The following table collects calculated formation energy, density and volume per atom for 12 crystals of three elements. We obtain them with PBE+D3(BJ) in the unnamed code. The formula alone fixes the mean atomic mass, so this column does not depend on the calculations.

\begin{tabular}{lrrrr}
\hline
crystal & formation energy (eV/atom) & density (g/cm³) & mean atomic mass (u) & volume per atom (Å³) \\
\hline
LiBiO2 (P4mm) & -1.4889 & 7.433 & 62 & 13.8 \\
Zn2NCl (R3m) & -0.3099 & 4.527 & 45 & 16.5 \\
TaPtS4 (P2/m) & -0.6779 & 7.297 & 84 & 19.1 \\
Zr2CS2 (I4/mmm) & -0.9125 & 4.332 & 52 & 19.8 \\
NbMo3Se8 (Pm) & -0.6108 & 6.992 & 84 & 20.0 \\
PtTeS (P-6m2) & -0.0013 & 9.525 & 118 & 20.6 \\
Zn3CdSe4 (I-42m) & -0.4530 & 5.832 & 78 & 22.2 \\
CrMoSe6 (Pm) & 0.0464 & 4.872 & 78 & 26.5 \\
ZnSiSb2 (R3m) & 0.1547 & 5.101 & 84 & 27.4 \\
Cd2AsBr (P3m1) & -0.3159 & 5.094 & 95 & 30.9 \\
AgSbBr4 (P3m1) & -0.5069 & 4.883 & 92 & 31.1 \\
Bi3SbTe6 (R-3m) & -0.2050 & 7.600 & 151 & 33.1 \\
\hline
\end{tabular}

In most cases, a crystal with a larger volume per atom also shows a higher mean atomic mass. ZnSiSb2 runs against this tendency: its volume per atom is larger than that of PtTeS (27.4 Å³ against 20.6 Å³), yet its mean atomic mass is lower (84 u against 118 u).

Compare Zn3CdSe4 with TaPtS4 as well. Here the larger volume per atom belongs to Zn3CdSe4 (22.2 Å³, while TaPtS4 has 19.1 Å³), and still Zn3CdSe4 shows a lower mean atomic mass, namely 78 u against 84 u. The smallest volume per atom belongs to LiBiO2 (13.8 Å³), the largest volume per atom to Bi3SbTe6 (33.1 Å³).